### Table of energy above the bulk and minimum direct gap: sheets that contain tellurium

The table below gives the energy above the bulk and minimum direct gap of 13 sheets that contain tellurium. All values were calculated with PBE+D3(BJ) in GPAW.

| crystal | form | energy above the bulk (J/m²) | minimum direct gap (eV) |
|---|---|---|---|
| Ga6TeSe3S2 | single layer | 0.30 | 2.0 |
| In8Te2Se5S | single layer | 0.30 | 1.5 |
| Ga5InTe5Se | single layer | 0.32 | 1.4 |
| ZnPbTe2 | single layer | 0.33 | 1.5 |
| Hf3TeS5 | 2 layers | 0.38 | 1.3 |
| Bi2Sb2TeSe4S | 2 layers | 0.42 | 0.4 |
| InBi2SbTe4S2 | 2 layers | 0.42 | 0.7 |
| ScBiSb2Te6 | 2 layers | 0.48 | 0.5 |
| ZrMoTeO8 | single layer | 0.49 | 3.3 |
| PtSiTeSe2S | single layer | 0.50 | 1.1 |
| W2TeS3 | single layer | 0.59 | 1.6 |
| Mo2TeSeS2 | single layer | 0.63 | 1.5 |
| WMoTeS3 | 2 layers | 0.64 | 0.8 |

No crystal in the table exceeds the minimum direct gap of ZrMoTeO8, which is 3.3 eV, and none falls below that of Bi2Sb2TeSe4S, which is 0.4 eV. In this table, the minimum direct gap and the energy above the bulk show no clear relation. The mean minimum direct gap is 0.5 eV for the 3 crystals that contain antimony and 1.6 eV for all others.